## Calculated minimum optical phonon frequency and volume per atom of crystals that contain tin

For 11 crystals that contain tin, the table gives minimum optical phonon frequency and volume per atom as calculated with PET-MAD-S 1.6 in UPET 0.3.1.

```
crystal	structure	min. optical phonon at Γ (cm⁻¹)	volume per atom (Å³)
Ti5SnN6	C2/m	143.3	10.1
TiSn2N4	I-42d	100.8	14.3
SnS2	Pa-3	61.8	21.2
InAgSn	R3m	28.8	23.1
Cu2ZnSnSe4	I-42m	61.2	23.2
ScSnSbS4	I-4m2	-151.4	23.4
CuPdSn8	C222	30.9	24.1
GeSnSe2	R-3m	-77.1	24.9
Sc2SnTe2S2	I-4m2	-190.6	26.4
CaCdSn2	Amm2	14.8	28.1
BeSn2Pb2Te5	P4mm	-274.1	30.5
```

Volume per atom and minimum optical phonon frequency tend to move in opposite directions, a larger volume per atom mostly paired with a lower minimum optical phonon frequency. Exceptions exist. For CaCdSn2, the volume per atom is 28.1 Å³ and the minimum optical phonon frequency 14.8 cm⁻¹, for ScSnSbS4 they are 23.4 Å³ and −151.4 cm⁻¹, so the volume per atom of CaCdSn2 is larger while its minimum optical phonon frequency is higher. Of all entries, Ti5SnN6 has the highest minimum optical phonon frequency (143.3 cm⁻¹) and BeSn2Pb2Te5 the lowest (−274.1 cm⁻¹). For Cu2ZnSnSe4, volume per atom 23.2 Å³ and minimum optical phonon frequency 61.2 cm⁻¹, for ScSnSbS4, 23.4 Å³ and −151.4 cm⁻¹: close in volume per atom, clearly apart in minimum optical phonon frequency.

Imaginary frequencies appear in the table with a negative sign. Each one means that the structure, as given, is not stable.